Below are 15 point defects in crystals that contain lanthanum. For each, the density of states near the Fermi level and substitution energy were calculated with PBE, using VASP.

```
crystal	crystal structure	defect	DOS within 0.4 eV of the Fermi level (states/eV per atom)	substitution energy (eV)
La2CuO4	Cmce	Ag-doped, cell of 28 atoms	0.14	1.472
LaCu2Si2	I4/mmm	As-doped, cell of 25 atoms	0.25	-0.344
La3Ga2In3Tl	P3	Cd-doped, cell of 27 atoms	0.66	0.537
LaTe	rock salt	Sc-doped, cell of 32 atoms	0.75	1.357
LaB4C2	Amm2	S-doped, cell of 28 atoms	0.14	-0.193
LaHg2	P6/mmm	Ca-doped, −3% biaxial strain in the (0001) plane, cell of 36 atoms	0.79	0.003
La6GaAs	P4/mmm	Ge-doped, cell of 32 atoms	1.20	0.671
LaIn3	Cu3Au type	Ba-doped, cell of 32 atoms	0.49	1.124
La2Au5Pd5	P-3m1	Zr-doped, cell of 36 atoms	0.43	1.858
LaYAl4	F-43m	Zr-doped, cell of 24 atoms	0.55	0.137
LaCu2Ge2	I4/mmm	Al-doped, cell of 25 atoms	0.31	0.349
La6In2CO	P4/mmm	Se-doped, cell of 40 atoms	0.67	3.298
LaAl2Ru2B	P4/mmm	Co-doped, cell of 24 atoms	0.44	0.587
LaMn2Si2	I4/mmm	As-doped, cell of 25 atoms	0.67	-0.498
La4BiSb	I4mm	Si-doped, cell of 30 atoms	1.21	1.308
```

Of all entries, Se-doped La6In2CO has the highest substitution energy (3.298 eV). At the other end stands As-doped LaMn2Si2, with -0.498 eV. The table gives no sign of a clear link between the density of states near the Fermi level and the substitution energy.

Consider the 3 crystals that contain indium. Their mean substitution energy is 1.653 eV. The remaining crystals average 0.559 eV. In density of states near the Fermi level, Cd-doped La3Ga2In3Tl and Se-doped La6In2CO are nearly alike, at 0.66 states/eV per atom and 0.67 states/eV per atom. In substitution energy they differ clearly, at 0.537 eV and 3.298 eV.